For 7 films with (11-20) faces that contain platinum, the net spin moment per atom, density of states near the Fermi level and work function were calculated with PBEsol using GPAW 26.7.0, and the table gives the results.

\begin{tabular}{lrrrrr}
\hline
crystal & crystal structure & film & net moment per atom (μB) & DOS within 0.2 eV of the Fermi level (states/eV per atom) & work function (eV) \\
\hline
NiPt(11-20) & R-3m & 6.7 Å & 0.5 & 1.580 & 4.884 \\
FePt(11-20) & R-3m & 8.1 Å & 1.7 & 0.904 & 4.843 \\
CoCuPt(11-20) & P3m1 & 6.6 Å & 0.7 & 1.061 & 4.829 \\
CoNiPt(11-20) & P3m1 & 6.6 Å & 1.0 & 1.192 & 4.842 \\
CrPtTe2(11-20) & P-3m1 & 8.4 Å & 0.8 & 0.711 & 4.639 \\
FeNiPt(11-20) & P3m1 & 4.0 Å & 1.4 & 1.131 & 4.832 \\
CoPt(11-20) & WC type & 6.7 Å & 1.2 & 1.364 & 4.987 \\
\hline
\end{tabular}

The work function and the density of states near the Fermi level mostly rise together across the table. Compare FePt(11-20) with FeNiPt(11-20): the work function is 4.843 eV against 4.832 eV, while the density of states near the Fermi level is 0.904 states/eV per atom against 1.131 states/eV per atom, so FePt(11-20) has the lower density of states near the Fermi level despite the larger work function. Of all entries, CoPt(11-20) reaches the largest work function (4.987 eV) and CrPtTe2(11-20) the smallest (4.639 eV).